# Computed density of states near the Fermi level and formation energy for a set of crystals that contain germanium

A table of 6 crystals that contain germanium is given below, with the density of states near the Fermi level and formation energy of each. These quantities were computed with LDA, and GPAW was used for the calculations. Some of the crystals considered here exist only on paper, and calculations of this kind cannot show whether all of them can be made.

| crystal | structure | DOS within 0.2 eV of the Fermi level (states/eV per atom) | formation energy (eV/atom) |
|---|---|---|---|
| ZrNbGe2O6 | P4/mmm | 0.4 | −2.21 |
| SrAg2Ge2 | I4/mmm | 0.3 | −0.41 |
| TaSiGe | Cm | 0.3 | −0.37 |
| CaZnBeGe2 | P4/nmm | 0.2 | −0.38 |
| WMoSi2Ge2 | P4mm | 0.1 | −0.30 |
| Ge3Pb | P-4m2 | 0.1 | 0.17 |

It can be seen that formation energy and density of states near the Fermi level mostly run in opposite directions: the crystals with a higher formation energy usually have a lower density of states near the Fermi level. The trend does not hold everywhere. Compared with CaZnBeGe2, TaSiGe has a higher formation energy (−0.37 eV/atom against −0.38 eV/atom), but its density of states near the Fermi level is higher (0.3 states/eV per atom against 0.2 states/eV per atom).